For 12 crystals of space group P3m1 that contain carbon, the lattice parameter a, c-axis Drude plasma energy and elastic constant C33 were calculated with PBEsol using VASP. The results are tabulated below.

| crystal | a (Å) | c-axis Drude plasma energy (eV) | C33 (GPa) |
|---|---|---|---|
| NbAlC2 | 3.52 | 2.6 | 238.9 |
| Zr2NbCN2 | 3.21 | 6.3 | 465.3 |
| NbSiC2 | 3.20 | 4.6 | 369.2 |
| ZrHfCN | 3.19 | 5.6 | 551.0 |
| ZrHfCO | 3.17 | 4.1 | 397.2 |
| HfWC | 3.09 | 1.7 | 476.2 |
| NbWC | 3.08 | 6.1 | 511.7 |
| Ti2NbCN2 | 3.04 | 6.3 | 514.4 |
| Ta2VWC2 | 3.04 | 4.6 | 495.6 |
| WMoSiC | 2.96 | 4.7 | 568.5 |
| VMoC | 2.96 | 5.6 | 477.2 |
| Ta2VCN2 | 2.90 | 1.2 | 835.1 |

The highest elastic constant C33 in the table was found for Ta2VCN2, at 835.1 GPa. The lowest elastic constant C33 was that of NbAlC2, at 238.9 GPa. The table showed a tendency for the elastic constant C33 to be lower in crystals whose lattice parameter a was larger. Against this tendency, the elastic constant C33 of ZrHfCN (551.0 GPa) was higher than that of VMoC (477.2 GPa), even though ZrHfCN had the larger lattice parameter a (3.19 Å against 2.96 Å).